### Mean nearest-neighbour distance, density of states near the Fermi level and work function of films that contain tin

This table covers 16 films that contain tin. Its columns give the mean nearest-neighbour distance, density of states near the Fermi level and work function. The numbers come from r2SCAN calculations run in the unnamed code.

\begin{tabular}{lrrrrr}
\hline
crystal & crystal structure & film & mean nearest-neighbour distance (Å) & DOS within 0.2 eV of the Fermi level (states/eV per atom) & work function (eV) \\
\hline
Si3Ge3Sn2C2(11-20) & R3m & 5.6 Å & 2.1413 & 0.36 & 4.869 \\
CaRu4Sn6(001) & I-42m & 9.8 Å & 2.6688 & 0.71 & 4.683 \\
InCu4Ag2Sn(100) & – & 9 Å, In at the surface & 2.6572 & 0.38 & 4.612 \\
Au9HgSn2(100) & C2 & 8.7 Å & 2.7210 & 0.28 & 4.558 \\
AuSn4(001) & Ccce & 9.8 Å & 2.7850 & 0.40 & 4.427 \\
Si3Sn2Pb3(11-20) & P3m1 & 6.6 Å & 2.6674 & 0.26 & 4.343 \\
Cu2Sn3(0001) & – & 13 Å, Sn at the surface & 2.6307 & 0.48 & 4.330 \\
AuPtSn8(010) & C222 & 11.8 Å & 2.7802 & 0.44 & 4.194 \\
AuPdSnPb(11-20) & – & 8 Å, Pb at the surface & 2.7343 & 0.57 & 4.136 \\
Ti5Sn2Sb8(101) & – & 11 Å, Sn at the surface & 2.7877 & 0.57 & 4.113 \\
Hf2Ti2Si6GeSn(100) & – & 9 Å, Sn at the surface & 2.5618 & 0.49 & 4.095 \\
YSn3(111) & Cu3Au type & 5.4 Å & 3.2723 & 0.55 & 4.021 \\
Pt2Sn3(0001) & P6\_3/mmc & 13.0 Å & 2.7285 & 0.42 & 3.958 \\
ZrHfSn(10-10) & P-62m & 13.3 Å & 2.9111 & 0.78 & 3.861 \\
Th2Sn3Pb3(111) & – & 11 Å, Sn at the surface & 3.2253 & 0.77 & 3.826 \\
LaNi2SiSn(100) & I4mm & 6.4 Å & 2.4216 & 0.74 & 3.593 \\
\hline
\end{tabular}

There is a tendency in the table. Crystals with a larger work function generally show a lower density of states near the Fermi level. It holds for most crystals, but not necessarily for all. Not every crystal follows this trend. Compare CaRu4Sn6(001) with Pt2Sn3(0001). CaRu4Sn6(001) has the larger work function of the two, 4.683 eV against 3.958 eV. Yet its density of states near the Fermi level is higher, 0.71 states/eV per atom against 0.42 states/eV per atom. Compare Si3Sn2Pb3(11-20) and Cu2Sn3(0001). Their work function is almost the same, 4.343 eV and 4.330 eV. Their density of states near the Fermi level is clearly different, 0.26 states/eV per atom and 0.48 states/eV per atom.